Calculated values of band gaps follow for 10 crystals of space group R32. Method: rSCAN. Program: VASP 6.6.1. The structures used here were relaxed in advance at the r2SCAN level. Mean atomic mass is not a calculated result. It follows from the formula.

| crystal | band gap (eV) | mean atomic mass (u) |
|---|---|---|
| Au5Sn | 0.00 | 184 |
| Nb3Ga2W3 | 0.00 | 121 |
| Ag3BO3 | 0.00 | 55 |
| Ga7Te10 | 1.14 | 104 |
| LaFe3B4O12 | 1.47 | 27 |
| SrTiAl2O6 | 2.08 | 29 |
| SrZrAl2O6 | 3.92 | 33 |
| SrHfAl2O6 | 4.30 | 42 |
| LaLuAl2O6 | 5.38 | 46 |
| KBe2BO3F2 | 6.95 | 17 |

A larger band gap tends to go with a lower mean atomic mass, though not in every case. One exception: LaLuAl2O6 has a larger band gap than LaFe3B4O12, 5.38 eV against 1.47 eV, but a higher mean atomic mass, 46 u against 27 u. Mean band gap: 3.44 eV for the 7 crystals that contain oxygen, 0.38 eV for the rest.